This table summarises the change in volume per atom and distance to the site's neighbours of 11 point defects in crystals that contain germanium. Each value comes from a PBEsol calculation run in the unnamed plane-wave code.

| crystal | crystal structure | defect | change in volume (%) | mean distance to neighbours (Å) |
|---|---|---|---|---|
| Ge3N4 | P6_3/m | Mn-doped, cell of 42 atoms | 0.08 | 1.83 |
| ZnGeO3 | R3c | S-doped, cell of 40 atoms | 3.59 | 2.20 |
| YRh2Ge2 | I4/mmm | 25% Si | -1.67 | 2.38 |
| HfGeO4 | P6_3mc | As-doped, cell of 36 atoms | -4.29 | 2.53 |
| GeS2 | I-42d | 5% Te | 2.55 | 2.55 |
| Si15Ge | Cm | In-doped, cell of 48 atoms | 1.18 | 2.56 |
| Si2Ge3Sn | Cm | Sb-doped, cell of 36 atoms | 1.16 | 2.61 |
| Cr3Ge | Pm-3n | 8.33% V | 0.81 | 2.64 |
| Ti2Si3Ge | P2 | As-doped, cell of 36 atoms | -0.09 | 2.70 |
| Ge5Sn2Pb3 | R3m | 12.5% Bi | 1.11 | 2.79 |
| RhGe | P2_13 | Sn-doped, cell of 32 atoms | 1.44 | 2.85 |

No clear trend links the change in volume per atom to the distance to the site's neighbours across this set. In terms of distance to the site's neighbours, the extremes are Sn-doped RhGe (2.85 Å) and Mn-doped Ge3N4 (1.83 Å).